Listed below are 12 point defects in crystals that contain carbon and their outward shift of the neighbours and density of states near the Fermi level, each computed in Quantum ESPRESSO 7.5 with PBEsol.

\begin{tabular}{lrrrr}
\hline
crystal & crystal structure & defect & mean outward shift of neighbours (Å) & DOS within 0.4 eV of the Fermi level (states/eV per atom) \\
\hline
Zr2SeC & R-3m & Se-on-C antisite, cell of 28 atoms & 0.24 & 0.418 \\
HfMoCN & P3m1 & Hf-on-Mo antisite, cell of 36 atoms & 0.08 & 0.407 \\
NbC & rock salt & Nb vacancy, cell of 53 atoms & 0.02 & 0.333 \\
W2C & Pbcn & W vacancy, cell of 23 atoms & -0.07 & 0.444 \\
NbSi2C3 & P3m1 & Si-on-Nb antisite, cell of 24 atoms & -0.15 & 0.263 \\
TiNbAlC & P-3m1 & Ti vacancy, cell of 31 atoms & 0.08 & 0.554 \\
Nb3CN2 & P-6m2 & Nb vacancy (next to 6 N), cell of 23 atoms & 0.11 & 0.380 \\
ZrHfC2 & R-3m & Hf vacancy, cell of 31 atoms & 0.09 & 0.292 \\
Si3C & R3m & Si vacancy (next to 3 C), cell of 27 atoms & 0.00 & 0.175 \\
Zr3Hf2CN4 & R3m & Zr vacancy (site 1 of 3), cell of 29 atoms & 0.10 & 0.254 \\
Si3Ge2C & I-4m2 & C vacancy, cell of 29 atoms & -0.03 & 0.205 \\
HfTaC2 & R-3m & Ta vacancy, cell of 27 atoms & 0.09 & 0.241 \\
\hline
\end{tabular}

The densities of states near the Fermi level range from 0.175 states/eV per atom for the Si vacancy in Si3C to 0.554 states/eV per atom for the Ti vacancy in TiNbAlC. When the outward shift of the neighbours is compared with the density of states near the Fermi level across the table, no systematic trend emerges. The 3 crystals that contain silicon have a mean density of states near the Fermi level of 0.214 states/eV per atom, against 0.369 states/eV per atom for the rest.